Crystals of space group Amm2 compared by density and bulk modulus

For each of 17 crystals of space group Amm2 the table gives density and bulk modulus from PET-OMat-S calculations run in UPET.

| crystal | density (g/cm³) | bulk modulus (GPa) |
|---|---|---|
| Ta2Cr3CN4 | 10.420 | 296.9 |
| TaMnB2 | 10.652 | 247.7 |
| TiTaNbCo9 | 9.955 | 211.8 |
| ZrNbIr2 | 13.470 | 209.0 |
| Fe3CoNi2P3 | 7.321 | 195.9 |
| TiTaNb2Co4 | 9.652 | 189.2 |
| Zr3TiN2 | 6.343 | 173.1 |
| WGeO5 | 6.131 | 166.4 |
| Mo2SiGe3 | 8.132 | 163.3 |
| Fe2NiCu4Pt | 10.373 | 158.3 |
| Al3NiCuRu | 6.505 | 157.1 |
| La2AuPt3Si4 | 10.093 | 120.4 |
| CuAg11Sn4 | 9.382 | 73.0 |
| Al8As5P3 | 3.154 | 72.2 |
| Y3Sc3FeP2 | 4.543 | 67.5 |
| TiCo2WO8 | 5.071 | 61.8 |
| Cd3CoSe4 | 5.356 | 45.6 |

Sorting by density roughly sorts by bulk modulus as well, with higher bulk moduli mostly among crystals of higher density. Not every pair fits. Although the density of Fe2NiCu4Pt is higher than that of Fe3CoNi2P3 (10.373 g/cm³, 7.321 g/cm³), its bulk modulus, 158.3 GPa, is lower than the 195.9 GPa of Fe3CoNi2P3. Compared with Zr3TiN2, La2AuPt3Si4 too combines a higher density (10.093 g/cm³ against 6.343 g/cm³) with a lower bulk modulus (120.4 GPa against 173.1 GPa). The bulk modulus ranges from 45.6 GPa for Cd3CoSe4 to 296.9 GPa for Ta2Cr3CN4.